### Calculated minimum direct gaps for crystals that contain zinc

For 10 crystals that contain zinc, minimum direct gaps were calculated with r2SCANh, using the unnamed plane-wave code. The results are collected below. Before these calculations, the structures were relaxed with PBEsol. The mean atomic mass needs no calculation, since it follows from each formula.

| crystal | mean atomic mass (u) | minimum direct gap (eV) |
|---|---|---|
| Zn2CdHg2Te5 (Imm2) | 128 | 1.07 |
| ZnSnAsP (I2_12_12_1) | 72 | 1.26 |
| Zn4Se3S (R3m) | 66 | 2.60 |
| Zn3SnO4 (Cm) | 47 | 2.33 |
| Mg3Zn2S5 (I4/mmm) | 36 | 2.55 |
| MgZn3O4 (Cm) | 36 | 2.72 |
| MgZn3O4 (P3m1) | 36 | 2.58 |
| ZnBe3SeS3 (R3m) | 33 | 3.92 |
| Mg3Zn2O5 (I4/mmm) | 28 | 4.79 |
| Mg3ZnO4 (P4/mmm) | 25 | 5.24 |

Mean atomic mass and minimum direct gap mostly change in opposite directions, with higher mean atomic masses going along with smaller minimum direct gaps. Compare Zn4Se3S and Mg3Zn2S5. With 66 u, the mean atomic mass of Zn4Se3S is higher than the 36 u of Mg3Zn2S5, yet its minimum direct gap, 2.60 eV, is larger than 2.55 eV. Mg3ZnO4 has the largest minimum direct gap in the table (5.24 eV), and Zn2CdHg2Te5 has the smallest minimum direct gap (1.07 eV). Crystals that contain magnesium, 5 in number, average 3.58 eV in minimum direct gap, compared with 2.24 eV for the rest.